A comparison of work function, surface energy and maximum atomic spin moment among films that contain chromium

For each of 10 films that contain chromium, we calculated the work function, surface energy and maximum atomic spin moment with PBE, using CP2K 2026.2.

```
crystal        crystal structure    film  work function (eV)  surface energy (J/m²)  max. spin moment of an atom (μB)
CrSb2(010)                  Pnnm  13.8 Å                 4.8                    0.7                               4.0
CrSb(11-20)            NiAs type   6.0 Å                 4.5                    1.0                               4.1
CrAuS2(11-20)               R-3m   5.3 Å                 5.1                    0.7                               3.5
CrTe(10-10)            NiAs type  10.7 Å                 4.5                    0.4                               4.4
NbCr3C4(100)                C2/m   9.6 Å                 3.3                    2.5                               2.0
BaCr2As2(101)             I4/mmm   3.9 Å                 3.7                    0.7                               4.2
CrCuS2(11-20)                R3m   7.0 Å                 4.9                    0.6                               3.4
Zn2CrTe3(010)               Imm2   6.6 Å                 4.9                    0.3                               4.2
CrGeTe2(001)                Pnnm   4.1 Å                 4.4                    0.2                               4.3
NbCrP(001)                  Pnma   3.7 Å                 4.1                    2.4                               0.6
```

NbCrP(001) and CrTe(10-10) mark the lower and upper limits of the maximum atomic spin moment, with 0.6 μB and 4.4 μB respectively. There is a general trend for the maximum atomic spin moment to fall as the surface energy rises, although it does not hold for every crystal. The trend has exceptions. CrSb(11-20) has a higher surface energy than CrCuS2(11-20) (1.0 J/m² against 0.6 J/m²), yet its maximum atomic spin moment, 4.1 μB, is larger than that of CrCuS2(11-20), 3.4 μB. Mean maximum atomic spin moment: 4.3 μB for the 3 crystals that contain tellurium, 3.1 μB for all others.